## Degree of spin polarisation near the Fermi level, density of states near the Fermi level and maximum atomic spin moment of elemental crystals

Shown below are 8 elemental crystals with their degree of spin polarisation near the Fermi level, density of states near the Fermi level and maximum atomic spin moment. All values were calculated with r2SCAN using the unnamed plane-wave code.

\begin{tabular}{lrrrr}
\hline
crystal & structure & degree of spin polarisation (\%) & DOS within 0.2 eV of the Fermi level (states/eV per atom) & max. spin moment of an atom (μB) \\
\hline
Ir & bcc & 25.5 & 1.07 & 0.743 \\
Ni & R-3m & 73.0 & 1.07 & 0.799 \\
Ni & Fd-3m & 73.6 & 1.17 & 0.886 \\
Rh & Fd-3m & 48.6 & 1.43 & 1.380 \\
Co & fcc & 59.8 & 0.64 & 1.971 \\
Co & Fd-3m & 68.5 & 0.78 & 2.018 \\
Co & bcc & 71.6 & 0.94 & 2.032 \\
Fe & bcc & 66.5 & 0.74 & 2.777 \\
\hline
\end{tabular}

There is no obvious connection here between the degree of spin polarisation near the Fermi level and the density of states near the Fermi level. The highest degree of spin polarisation near the Fermi level in the table belongs to Ni (Fd-3m) (73.6 %), the lowest to Ir (25.5 %).